The table lists longitudinal speed of sound, maximum zone-centre phonon frequency without LO shift, shear modulus and formation energy for 10 crystals that contain aluminium, calculated with SevenNet-0 in SevenNet 0.13.0.

| crystal | structure | longitudinal speed of sound (km/s) | max. phonon at Γ, no LO shift (cm⁻¹) | shear modulus (GPa) | formation energy (eV/atom) |
|---|---|---|---|---|---|
| AlC2N | P222_1 | 11.09 | 911.4 | 96 | 0.3305 |
| YAlO3 | cubic perovskite | 8.08 | 780.6 | 112 | -3.2296 |
| AlInO3 | R32 | 6.95 | 639.2 | 75 | -2.2262 |
| LuAlGa2O6 | R3 | 6.32 | 661.5 | 75 | -2.5751 |
| ZnAl3FeNi3 | P4mm | 6.06 | 332.4 | 50 | -0.5025 |
| NbAlCoIr | P4mm | 5.58 | 323.7 | 44 | -0.5992 |
| AlIr | CsCl type | 4.57 | 186.9 | 30 | -0.9501 |
| Al2NiPt | I4/mmm | 4.46 | 311.7 | 22 | -0.8266 |
| Al2In3BAs6 | Cm | 4.23 | 550.8 | 23 | -0.1500 |
| AlGa3In2Sb6 | P3m1 | 3.35 | 277.0 | 14 | -0.1284 |

A higher shear modulus tends to go with a higher longitudinal speed of sound, with some exceptions. The trend does not hold for YAlO3 and AlC2N. YAlO3 has the higher shear modulus, 112 GPa against 96 GPa, but its longitudinal speed of sound is lower, 8.08 km/s against 11.09 km/s. The shear modulus ranges from 14 GPa for AlGa3In2Sb6 to 112 GPa for YAlO3.

Whether all of these crystals can be made does not follow from the calculations. Some are known only on paper.